The table lists the maximum gap near the Fermi level and substitution energy of 8 platinum-doped crystals, calculated with r2SCAN in VASP 6.6.1.

\begin{tabular}{lrrrr}
\hline
crystal & crystal structure & defect & max. gap near the Fermi level (eV) & substitution energy (eV) \\
\hline
ZnSnP2 & I-42d & Pt-doped, cell of 40 atoms & 0.4 & 1.184 \\
Cu2O & Pn-3m & Pt-doped, cell of 24 atoms & 0.5 & 0.885 \\
BaNiO2 & Cmcm & Pt-doped, cell of 32 atoms & 0.7 & 1.229 \\
SiC & zinc blende & Pt-doped, cell of 32 atoms & 1.2 & 5.323 \\
ZnS & zinc blende & Pt-doped, cell of 32 atoms & 1.4 & 3.412 \\
MgSe & zinc blende & Pt-doped, cell of 54 atoms & 1.5 & 4.605 \\
LiNbO3 & R3c & Pt-doped, cell of 40 atoms & 1.9 & 9.806 \\
TiO2 & I4\_1/amd & Pt-doped, cell of 30 atoms & 2.1 & 9.319 \\
\hline
\end{tabular}

Crystals with a higher substitution energy tend to have a larger maximum gap near the Fermi level. The tendency does not hold for Pt-doped ZnSnP2 relative to Pt-doped Cu2O: with 1.184 eV against 0.885 eV, Pt-doped ZnSnP2 has the higher substitution energy, but its maximum gap near the Fermi level of 0.4 eV is smaller than that of Pt-doped Cu2O, 0.5 eV. The substitution energy of Pt-doped LiNbO3, 9.806 eV, is the highest substitution energy in the set. At the other end lies Pt-doped Cu2O, with 0.885 eV.

All defects are taken as neutral. Their energies are given for atoms exchanged with the pure elements.